## Gap between filled and empty levels and maximum atomic spin moment of point defects in crystals that contain oxygen

Below are the gap between filled and empty levels and maximum atomic spin moment of 11 point defects in crystals that contain oxygen. They come from r2SCAN+D3(BJ) calculations in the unnamed code. The crystal structures were relaxed with HSE06 beforehand.

| crystal | crystal structure | defect | gap between filled and empty levels (eV) | max. spin moment of an atom (μB) |
|---|---|---|---|---|
| Y2O3 | Ia-3 | far pair of Au dopants, cell of 40 atoms | 0.7 | 0.879 |
| InAgSe2O8 | C2/m | N-doped, cell of 48 atoms | 0.7 | 0.456 |
| SrRuTeO6 | P312 | O vacancy, cell of 26 atoms | 0.6 | 1.258 |
| CaAl2O4 | P2_1/m | Bi-doped, cell of 28 atoms | 1.3 | 0.187 |
| BaTiO3 | R3m | Si-doped, cell of 35 atoms | 1.3 | 0.712 |
| KZn2BBr2O3 | R32 | As-doped, cell of 36 atoms | 1.1 | 0.246 |
| LiNbO3 | R3c | La-doped, cell of 40 atoms | 1.0 | 0.586 |
| CaTa4O11 | P6_322 | P-doped, cell of 32 atoms | 1.3 | 0.533 |
| Cd5S4O | I-4m2 | P-doped, cell of 30 atoms | 0.3 | 0.419 |
| TiBi2O5 | Cmc2_1 | P-doped, cell of 32 atoms | 0.9 | 0.472 |
| ZnAlNO | Pca2_1 | C-doped, cell of 32 atoms | 0.9 | 0.448 |

The gap between filled and empty levels does not follow the maximum atomic spin moment in any clear way here.